This table lists the bulk modulus and density of 11 crystals that contain carbon. We calculate all values with MACE-MPA-0 in MACE 0.3.16.

```
crystal    structure  bulk modulus (GPa)  density (g/cm³)
NbW2CN2           Pm              294.48            12.41
ZrHf3C3O        Pmmm              260.86            11.30
ZrHf2CN2          C2              282.20            11.22
Ni3PbC         Pm-3m              154.02            10.69
Ta3Nb4VC4       P3m1              262.70            10.28
ZrTaPC        P4/mmm              177.37             9.03
ZrTaSiC          R3m              129.99             8.63
SnC           P6_3mc              127.93             6.72
SiSn3C4        P-43m              160.95             6.07
AlInCO        P6_3mc              161.65             5.41
Rb4AuRhC4      P-3m1               35.28             4.29
```

The density and the bulk modulus tend to rise together: a higher density usually comes with a higher bulk modulus. The tendency does not hold for ZrTaSiC and AlInCO. Although ZrTaSiC has a higher density (8.63 g/cm³, against 5.41 g/cm³ for AlInCO), its bulk modulus of 129.99 GPa is lower than the 161.65 GPa of AlInCO. NbW2CN2 has the highest density in the table, at 12.41 g/cm³, and Rb4AuRhC4 has the lowest, at 4.29 g/cm³.